Density, band gap and volume per atom in crystals of space group C2 that contain tellurium, calculated values

The table holds 14 crystals of space group C2 that contain tellurium. It lists their density, band gap and volume per atom. VASP was used to compute these with PBEsol. Unlike the other values, the mean atomic mass is not computed. It comes from the formula alone.

| crystal | density (g/cm³) | mean atomic mass (u) | band gap (eV) | volume per atom (Å³) |
|---|---|---|---|---|
| Hg6TeSe3S2 | 7.9 | 136.0 | 0.00 | 28.63 |
| Bi4Te3Se3 | 7.9 | 145.6 | 0.34 | 30.65 |
| CuAgHgSnTe4 | 6.7 | 125.1 | 0.00 | 31.16 |
| LaY3Te4O4 | 6.5 | 81.7 | 0.00 | 20.86 |
| CdCuAgGeTe4 | 6.1 | 108.4 | 0.00 | 29.58 |
| Cd2CuAg3Ge2Te8 | 6.1 | 111.1 | 0.00 | 30.41 |
| In2Ag2Te3Se | 6.0 | 113.4 | 0.00 | 31.51 |
| Al3InHg2Te8 | 5.9 | 115.6 | 0.83 | 32.56 |
| AlGa3Ag4Te8 | 5.9 | 105.5 | 0.42 | 29.85 |
| Zn2Ga3InTe8 | 5.8 | 105.4 | 0.99 | 30.35 |
| Cu3SbTe2S2 | 5.8 | 79.0 | 0.00 | 22.79 |
| Ga2CuAgTe2S2 | 5.5 | 78.8 | 0.31 | 23.62 |
| Cd6TeSe3S2 | 5.5 | 91.9 | 0.54 | 27.92 |
| Zn6TeSe3S2 | 5.1 | 68.4 | 1.28 | 22.13 |

In the series Zn6TeSe3S2 5.1 g/cm³, Cd6TeSe3S2 5.5 g/cm³, Hg6TeSe3S2 7.9 g/cm³, one element moves down its group. The density increases every time. Crystals with a higher density mostly have a higher mean atomic mass as well. This is a tendency, not a strict rule.

LaY3Te4O4 and Al3InHg2Te8 go against this tendency. LaY3Te4O4 has the higher density, 6.5 g/cm³ against 5.9 g/cm³. Yet its mean atomic mass is lower, 81.7 u against 115.6 u. Density is mean atomic mass over volume per atom. The atoms of Al3InHg2Te8 are heavier than those of LaY3Te4O4. But they take up more room, 32.56 Å³ against 20.86 Å³. The larger volume wins. Hence Al3InHg2Te8 is the less dense crystal. Al3InHg2Te8 has a density of 5.9 g/cm³, and Cu3SbTe2S2 one of 5.8 g/cm³. These are nearly equal. The mean atomic mass is 115.6 u for Al3InHg2Te8 but 79.0 u for Cu3SbTe2S2.